In this section we look at 14 films that contain phosphorus, whose mean nearest-neighbour distance and surface energy were calculated with PET-OMat-S in UPET 0.3.1 and are given in the table below.

| crystal | crystal structure | film | mean nearest-neighbour distance (Å) | surface energy (J/m²) |
|---|---|---|---|---|
| LiFeP(100) | P4/nmm | 7.4 Å | 2.30 | 1.517 |
| Ni2AsP(010) | C2/m | 5.2 Å | 2.25 | 1.042 |
| ZnP2O6(001) | C2/c | 7.1 Å | 1.57 | 1.007 |
| Al5As3P2(100) | I-4m2 | 7.9 Å | 2.40 | 0.763 |
| GaP(110) | zinc blende | 11.5 Å | 2.36 | 0.747 |
| Al5As4P(100) | Imm2 | 8.0 Å | 2.42 | 0.731 |
| Ga3In2As3P2(010) | Imm2 | 6.1 Å | 2.49 | 0.594 |
| Al3In2As3P2(11-20) | R3m | 8.1 Å | 2.44 | 0.589 |
| Li2AgP(0001) | P6_3/mmc | 19.0 Å | 2.51 | 0.442 |
| In3AsP2(11-20) | P3m1 | 4.2 Å | 2.54 | 0.425 |
| YPbPS(110) | P4/mmm | 8.7 Å | 2.84 | 0.410 |
| In3As2P(11-20) | P3m1 | 4.3 Å | 2.58 | 0.394 |
| AlGaSbP(11-20) | P3m1 | 4.1 Å | 2.40 | 0.368 |
| InP(001) | rock salt | 10.9 Å | 2.70 | 0.302 |

The surface energy ranges from 0.302 J/m² for InP(001) up to 1.517 J/m² for LiFeP(100). In most cases, a crystal with a larger mean nearest-neighbour distance has a lower surface energy, though this should be read as a tendency rather than a strict rule. The tendency does not hold for Li2AgP(0001) and AlGaSbP(11-20). With a larger mean nearest-neighbour distance (2.51 Å against 2.40 Å), Li2AgP(0001) still has a higher surface energy (0.442 J/m² against 0.368 J/m²). If we separate out the 5 crystals that contain indium, their mean surface energy comes to 0.461 J/m², compared with 0.781 J/m² for the others.